Calculated change in volume per atom, substitution energy and distance to the site's neighbours of phosphorus-doped crystals

Here we collect 11 phosphorus-doped crystals. For each one the table gives the change in volume per atom, substitution energy and distance to the site's neighbours, calculated with PET-MAD-S 1.6 using UPET 0.3.1.

```
crystal,crystal structure,defect,change in volume (%),substitution energy (eV),mean distance to neighbours (Å)
Al2SbAs,P-4m2,"P-doped, cell of 32 atoms",-0.70,-0.06,2.4390
NiPtAs4,P2_1/c,"P-doped, cell of 24 atoms",-0.81,-0.05,2.3874
Si3Ge,P-6m2,"P-doped, cell of 32 atoms",-0.58,0.00,2.3719
SiGe,wurtzite,"P-doped, cell of 36 atoms",-0.78,0.05,2.3525
Si3Ge7,Imm2,"P-doped, cell of 30 atoms",-0.03,0.34,2.4024
SiGe5,Cm,"P-doped, +1.5% biaxial strain in the (11-20) plane, cell of 24 atoms",0.10,0.41,2.4844
SiC,R-3m,"P-doped, cell of 28 atoms",-1.09,0.43,1.8474
SiGe11,Cm,"P-doped, cell of 24 atoms",-0.28,0.43,2.4383
Hf3NbC4,R-3m,"P-doped, cell of 32 atoms",2.57,0.63,2.4541
TaC,P6_3mc,"P-doped, cell of 32 atoms",-2.26,2.20,1.8040
Na4CaCS,P-6m2,"P-doped, cell of 28 atoms",1.11,2.92,2.8627
```

If you compare pairs of crystals, the one with the larger distance to the site's neighbours mostly also has the larger change in volume per atom. The tendency does not hold for P-doped Al2SbAs and P-doped Si3Ge7. The distance to the site's neighbours of P-doped Al2SbAs is 2.4390 Å and that of P-doped Si3Ge7 is 2.4024 Å, but the change in volume per atom of P-doped Al2SbAs (-0.70 %) is smaller than that of P-doped Si3Ge7 (-0.03 %). The largest change in volume per atom in the table belongs to P-doped Hf3NbC4 (2.57 %). The smallest change in volume per atom belongs to P-doped TaC (-2.26 %).

For the defect energies, atoms are exchanged with the pure elements, and the defects are neutral.